For 14 films that contain lead, the mean nearest-neighbour distance, work function, band gap and surface energy were calculated with PBEsol using Quantum ESPRESSO and are given below.

| crystal | crystal structure | film | mean nearest-neighbour distance (Å) | work function (eV) | band gap (eV) | surface energy (J/m²) |
|---|---|---|---|---|---|---|
| BaPb3(0001) | R-3m | 22.9 Å | 3.357 | 3.18 | 0.00 | 0.452 |
| BaHgPb(001) | C2/m | 6.1 Å | 3.191 | 2.70 | 0.00 | 0.465 |
| MgPb(100) | Pmma | 8.0 Å | 3.173 | 3.77 | 0.00 | 0.490 |
| Pb6Te3Se2S(010) | C2/m | 6.6 Å | 2.981 | 4.43 | 0.00 | 0.533 |
| Pb3Se2S(001) | Immm | 6.4 Å | 2.920 | 4.46 | 0.00 | 0.577 |
| Sc2ZnPb(110) | P4/mmm | 9.8 Å | 2.906 | 3.98 | 0.00 | 1.038 |
| Pb2SeS(11-20) | R-3m | 6.4 Å | 2.890 | 4.37 | 0.00 | 0.616 |
| PtPb4(100) | P4/nbm | 6.7 Å | 2.850 | 3.64 | 0.00 | 0.390 |
| PdPb2(101) | I4/mcm | 11.1 Å | 2.838 | 4.08 | 0.00 | 0.641 |
| Pb5Se2S3(11-20) | R-3m | 6.3 Å | 2.778 | 4.27 | 0.00 | 0.611 |
| RhPbBi(010) | Ima2 | 10.1 Å | 2.746 | 3.95 | 0.00 | 0.566 |
| CdNiHg2Pb2(11-20) | R-3m | 4.6 Å | 2.640 | 4.11 | 0.00 | 0.562 |
| Fe2RuPb(110) | Heusler | 6.5 Å | 2.604 | 4.39 | 0.00 | 1.102 |
| SiGePbC(11-20) | R3m | 5.7 Å | 2.074 | 4.61 | 0.00 | 1.077 |

The highest surface energy belongs to Fe2RuPb(110) (1.102 J/m²). The lowest belongs to PtPb4(100) (0.390 J/m²). As a tendency, the work function is larger for the crystals with a higher surface energy. The tendency fails for Sc2ZnPb(110) and Pb6Te3Se2S(010). Although Sc2ZnPb(110) has the higher surface energy, 1.038 J/m² against 0.533 J/m², its work function of 3.98 eV is smaller than the 4.43 eV of Pb6Te3Se2S(010).